Calculations were carried out with the unnamed plane-wave code at the PBEsol level for 9 crystals of space group Immm. The Drude plasma energy, formation energy and product of resistivity and mean free path obtained are listed below.

| crystal | Drude plasma energy (eV) | formation energy (eV/atom) | resistivity × mean free path (×10⁻¹⁶ Ω m²) |
|---|---|---|---|
| PdRh2 | 6.88 | 0.0771 | 4.4 |
| Rh2Ru | 7.71 | 0.0079 | 5.2 |
| Cu2Ag | 8.61 | 0.0917 | 7.5 |
| TiMo3 | 6.42 | -0.1497 | 8.0 |
| OsP2 | 7.21 | -0.1599 | 8.7 |
| Nb3Al | 4.57 | -0.1009 | 9.3 |
| Zr3CN2 | 6.86 | -1.6408 | 9.3 |
| CoW2B2 | 4.37 | -0.5283 | 10.6 |
| Nb2PtSi2 | 3.55 | -0.7923 | 18.7 |

Among the crystals listed, the formation energy is highest for Cu2Ag, at 0.0917 eV/atom, and lowest for Zr3CN2, at -1.6408 eV/atom. Where the formation energy is higher, the product of resistivity and mean free path is mostly smaller. Nb3Al goes against this: its formation energy is higher than that of OsP2 (-0.1009 eV/atom against -0.1599 eV/atom), yet its product of resistivity and mean free path is larger (9.3 ×10⁻¹⁶ Ω m² against 8.7 ×10⁻¹⁶ Ω m²).